Calculated maximum shift of a host atom and outward shift of the neighbours of point defects in crystals that contain gallium

The following table summarises calculated maximum shift of a host atom and outward shift of the neighbours for 10 point defects in crystals that contain gallium, obtained with r2SCAN in VASP.

| crystal | crystal structure | defect | max. shift of a host atom (Å) | mean outward shift of neighbours (Å) |
|---|---|---|---|---|
| Al2Ga2InN5 | R3m | N vacancy (next to 3 Ga and 1 In), cell of 29 atoms | 0.2 | -0.069 |
| LaGaO3 | R-3c | La vacancy, cell of 29 atoms | 0.1 | 0.137 |
| Al3Ga2Sb5 | R3m | Ga-on-Al antisite (site 1 of 3), cell of 30 atoms | 0.0 | -0.011 |
| GaAs | zinc blende | Ga-on-As antisite, cell of 32 atoms | 0.0 | -0.011 |
| Al2GaInP4 | R3m | P vacancy (next to 1 Al and 3 In), cell of 31 atoms | 0.3 | -0.181 |
| GaIn2Sb3 | Imm2 | Ga vacancy, cell of 29 atoms | 0.3 | -0.279 |
| GaBP2 | P3m1 | Ga vacancy (site 2 of 2), cell of 31 atoms | 0.2 | -0.230 |
| MgGa3 | P6_3/mmc | Mg-on-Ga antisite, cell of 24 atoms | 0.1 | 0.025 |
| BaGa4Se7 | Pc | Se vacancy (site 4 of 7), cell of 23 atoms | 0.6 | -0.185 |
| Ga2InAu2 | P6_3/mmc | In vacancy, cell of 29 atoms | 0.1 | -0.015 |

- The outward shift of the neighbours ranges from -0.279 Å for the Ga vacancy in GaIn2Sb3 to 0.137 Å for the La vacancy in LaGaO3.
- In these crystals, a larger maximum shift of a host atom generally goes along with a smaller outward shift of the neighbours.
- The trend does not hold for every pair. For the La vacancy in LaGaO3 the maximum shift of a host atom is 0.1 Å, larger than the 0.0 Å of the Ga-on-Al antisite in Al3Ga2Sb5, but the outward shift of the neighbours of the La vacancy in LaGaO3 is 0.137 Å, which is larger than the -0.011 Å found for the Ga-on-Al antisite in Al3Ga2Sb5.
- The P vacancy in Al2GaInP4 and the Ga vacancy in GaBP2 also go against the tendency. Although the maximum shift of a host atom of the P vacancy in Al2GaInP4 is larger (0.3 Å compared with 0.2 Å for the Ga vacancy in GaBP2), its outward shift of the neighbours of -0.181 Å is larger than the -0.230 Å found for the Ga vacancy in GaBP2.